**Screening crystals of four elements by density of states near the Fermi level, band gap and mean nearest-neighbour distance**

The table below lists the density of states near the Fermi level, band gap and mean nearest-neighbour distance of 10 crystals of four elements, calculated with r2SCAN in the unnamed plane-wave code.

```
crystal,DOS within 0.2 eV of the Fermi level (states/eV per atom),band gap (eV),mean nearest-neighbour distance (Å)
Sr2LiRuO6 (I4/m),0.37,0.0,2.0372
Ba2NaRuO6 (Fm-3m),0.42,0.0,2.1234
Ta2CrWN2 (P4mm),0.27,0.0,2.1430
Nb2MoCN2 (P-6m2),0.29,0.0,2.1940
ZrHfTi2N4 (Pmmm),0.41,0.0,2.1960
HfTiAsC (P3m1),0.68,0.0,2.3392
Hf3Al2MoN2 (P3m1),0.32,0.0,2.3580
NiPdSiGe (Pmc2_1),0.25,0.0,2.3608
SrVNiAs2 (I-4m2),0.42,0.0,2.5927
TiIrRuGe (P4mm),0.66,0.0,2.6287
```

Across the table, the mean nearest-neighbour distance does not follow the density of states near the Fermi level in any obvious way.